### Calculated effective electron mass and band gap for crystals that contain oxygen

The table below gives the effective electron mass and band gap of 7 crystals that contain oxygen, calculated with PBEsol in CP2K 2026.2. The geometries used here are not relaxed with the same method as the properties. They come from an earlier relaxation with rev-vdW-DF2. Mean atomic masses are included for reference. They are fixed by the composition and do not come from the calculations.

\begin{tabular}{lrrrr}
\hline
crystal & structure & electron mass (mₑ) & mean atomic mass (u) & band gap (eV) \\
\hline
Ge5O6 & P2\_1/c & 0.611 & 41.7 & 2.015 \\
Sn5O6 & P2\_1/c & 0.611 & 62.7 & 1.555 \\
MgSn3O4 & P4mm & 0.460 & 55.6 & 1.053 \\
ZnSn3O4 & P4mm & 0.511 & 60.7 & 1.040 \\
CdGeSn2O4 & Cm & 0.819 & 60.8 & 0.537 \\
WMoO4 & P-6m2 & 0.622 & 57.3 & 0.448 \\
CdSn3O4 & P4mm & 0.886 & 66.6 & 0.403 \\
\hline
\end{tabular}

The effective electron mass and the band gap broadly move in opposite directions: entries whose effective electron mass is larger mostly have a band gap that is smaller. An exception is Ge5O6 compared with MgSn3O4: although the effective electron mass of Ge5O6 is larger (0.611 mₑ against 0.460 mₑ), its band gap is larger (2.015 eV against 1.053 eV). The largest effective electron mass in the table belongs to CdSn3O4 (0.886 mₑ). The smallest effective electron mass belongs to MgSn3O4 (0.460 mₑ).